**Entropy at 298 K, c-axis thermal expansion coefficient at 300 K and elastic constant C11 for crystals of space group R-3m**

The calculations covered 20 crystals of space group R-3m. They were done in VASP 6.6.1 with PBEsol. The table records the entropy at 298 K, c-axis thermal expansion coefficient at 300 K and elastic constant C11 for each.

\begin{tabular}{lrrr}
\hline
crystal & entropy at 298 K (J/(K·mol of atoms)) & c-axis thermal expansion coefficient at 300 K (×10⁻⁶/K) & C11 (GPa) \\
\hline
CsBiSe2 & 49 & 17.7 & 60 \\
CsYTe2 & 48 & 20.3 & 51 \\
CsBiS2 & 43 & 14.6 & 71 \\
K4CdP2 & 43 & 9.3 & 31 \\
CsLaS2 & 40 & 19.5 & 74 \\
As & 36 & 22.1 & 145 \\
NaScSe2 & 35 & 24.1 & 100 \\
Mg2PI & 34 & 30.3 & 109 \\
Al2SbP & 32 & 18.2 & 120 \\
Sr2NCl & 32 & 19.5 & 103 \\
RbLaO2 & 32 & 20.8 & 158 \\
AlCu & 30 & 9.5 & 162 \\
CaSi2 & 25 & 13.3 & 134 \\
Li3Al2 & 22 & 29.7 & 116 \\
GaAgO2 & 22 & 4.4 & 244 \\
YSc2InN4 & 19 & 8.7 & 371 \\
ScGaN2 & 18 & 10.6 & 427 \\
LiRhO2 & 17 & 26.4 & 261 \\
GaAlN2 & 15 & 8.8 & 544 \\
LiCoO2 & 13 & 18.0 & 370 \\
\hline
\end{tabular}

A higher elastic constant C11 generally went with a lower entropy at 298 K. This was a tendency, not a strict rule. An exception appeared with As. Its elastic constant C11 of 145 GPa exceeded the 103 GPa of Sr2NCl. Its entropy at 298 K of 36 J/(K·mol of atoms) was nonetheless higher than that of Sr2NCl, which was 32 J/(K·mol of atoms). RbLaO2 was another exception. Its elastic constant C11 was higher than that of Li3Al2 (158 GPa against 116 GPa). Yet its entropy at 298 K was higher than that of Li3Al2 (32 J/(K·mol of atoms) against 22 J/(K·mol of atoms)). The 3 crystals that contain gallium had a mean elastic constant C11 of 405 GPa. The others averaged 143 GPa.